## Calculated Young's modulus and elastic constant C11 for crystals of space group P3m1

This brief covers 10 crystals of space group P3m1. The Young's modulus and elastic constant C11 in the table come from my rigid-ion Morse calculations in LAMMPS 22 Jul 2025. I took the mean atomic mass from the formula, not from the calculations.

| crystal | mean atomic mass (u) | Young's modulus (GPa) | C11 (GPa) |
|---|---|---|---|
| Zn5NiO6 | 40.1 | 104.75 | 211 |
| Zn5CoO6 | 40.2 | 104.45 | 206 |
| MgZn5O6 | 37.3 | 103.78 | 205 |
| MgZn2O3 | 33.8 | 97.18 | 210 |
| MgZnO2 | 30.4 | 94.85 | 191 |
| MnZn5O6 | 39.8 | 94.14 | 192 |
| Mg3ZnO4 | 25.3 | 90.88 | 177 |
| MgCoO2 | 28.8 | 86.55 | 171 |
| Mg5CoO6 | 23.0 | 81.27 | 171 |
| CaZnO2 | 34.4 | 26.03 | 107 |

Of all entries, Zn5NiO6 shows the highest elastic constant C11, 211 GPa. At the other end is CaZnO2, with 107 GPa. I see a tendency for a higher elastic constant C11 to go with a higher Young's modulus. It is not without exceptions. MgZn2O3 and Zn5CoO6 do not fit the tendency. With 210 GPa against 206 GPa, MgZn2O3 has the higher elastic constant C11, while its Young's modulus of 97.18 GPa is lower than the 104.45 GPa of Zn5CoO6.